### Distance to the site's neighbours and change in volume per atom across point defects in crystals that contain niobium

We calculated the distance to the site's neighbours and change in volume per atom of 9 point defects in crystals that contain niobium. The method was MACE-MPA-0, and the runs were done in MACE.

```
crystal     crystal structure                      defect  mean distance to neighbours (Å)  change in volume (%)
NbVN2                    Pmm2                      25% Sb                           2.3379                 2.922
Zr3Nb2Ga3            P6_3/mcm  Zn-doped, cell of 32 atoms                           2.9000                -0.008
Sr2TiNbO6                I4/m                       25% Y                           2.7868                -1.270
TiTa3NbC5                 R3m                    16.7% Pb                           2.8530                 7.670
TaNbAl6                  C2/m                    8.33% Ge                           2.7924                -0.381
TaNbCo3Ru3              P-4m2                    16.7% Ir                           2.7062                 0.187
NbWCN                    Pmm2                      25% Bi                           2.4297                 6.414
TaNb5N6                  Pmm2                      10% Hf                           2.2364                 0.653
NbWSi4                   C2/m  Re-doped, cell of 36 atoms                           2.6345                -1.167
```

Sorting by change in volume per atom does not sort the distance to the site's neighbours. The two look unrelated in this set of crystals. In the table, TiTa3NbC5 with 16.7% Pb has the largest change in volume per atom. That value is 7.670 %. At the other end sits Sr2TiNbO6 with 25% Y, with -1.270 %.